We calculated the mean nearest-neighbour distance, density and formation energy for 20 crystals that contain titanium with r2SCAN in VASP 6.6.1. The results are given in the table. Only the mean atomic mass was independent of the calculations, being fixed by the formula of each crystal.

| crystal | mean nearest-neighbour distance (Å) | density (g/cm³) | mean atomic mass (u) | formation energy (eV/atom) |
|---|---|---|---|---|
| TiSnS4 (P222_1) | 2.3190 | 3.03 | 49.14 | −0.8368 |
| TiWC (Pna2_1) | 2.1038 | 10.77 | 81.24 | −0.5434 |
| ZrTiNb2Si4 (Pm) | 2.5168 | 5.77 | 54.66 | −0.7374 |
| ZrTi2WSi4 (Pmm2) | 2.5610 | 6.35 | 60.39 | −0.3532 |
| Ti3Ta2VN6 (Amm2) | 2.1241 | 9.08 | 53.37 | −1.5523 |
| TiNb3Mo2C3 (P3m1) | 2.1534 | 7.67 | 61.61 | −0.5059 |
| TiCo2RuSi8 (Pmmm) | 2.3485 | 4.94 | 40.96 | −0.3428 |
| Ti2Ta2NbVC6 (Amm2) | 2.1433 | 8.83 | 56.13 | −0.8131 |
| TiGe2S2O4 (P1) | 1.8555 | 3.34 | 35.69 | −1.6701 |
| TiSnO4 (P312) | 1.8347 | 2.60 | 38.43 | −2.3124 |
| CaTiO3 (R-3) | 1.9690 | 3.71 | 27.19 | −3.4350 |
| Hf2Ti3NbN6 (C2/m) | 2.1681 | 8.95 | 56.46 | −1.8417 |
| TiClF3 (cubic perovskite) | 2.1485 | 3.73 | 28.06 | −2.6272 |
| Zr2HfTi3N6 (Cm) | 2.1720 | 7.57 | 49.05 | −1.9448 |
| TiTa5C6 (P-3m1) | 2.2207 | 12.89 | 85.39 | −0.7934 |
| TiNbMo2Si8 (Pm) | 2.5345 | 5.47 | 46.45 | −0.2544 |
| TiFe2Sn (Heusler) | 2.5958 | 8.58 | 69.57 | −0.0885 |
| Ti4AlInN2 (P-6m2) | 2.2904 | 5.46 | 45.16 | −1.2612 |
| ZrTiO2 (P321) | 2.1030 | 6.08 | 42.77 | −2.8565 |
| ZrTi6TaSi8 (Pmm2) | 2.6245 | 5.40 | 49.00 | −0.4759 |

Of all entries, ZrTi6TaSi8 had the largest mean nearest-neighbour distance (2.6245 Å) and TiSnO4 the smallest mean nearest-neighbour distance (1.8347 Å). When the crystals were compared by mean nearest-neighbour distance and by formation energy, a larger mean nearest-neighbour distance was mostly matched by a higher formation energy. Comparing Zr2HfTi3N6 with TiWC gave a counterexample. The mean nearest-neighbour distance of Zr2HfTi3N6, 2.1720 Å, was larger than that of TiWC, 2.1038 Å, whereas its formation energy, −1.9448 eV/atom, was lower than the −0.5434 eV/atom found for TiWC. A useful comparison was that of TiNb3Mo2C3 with Zr2HfTi3N6. Their mean nearest-neighbour distances of 2.1534 Å and 2.1720 Å were almost equal, while their formation energies of −0.5059 eV/atom and −1.9448 eV/atom were not. Calculations of this kind did not show whether all of these crystals can be made, and some of them exist only on paper.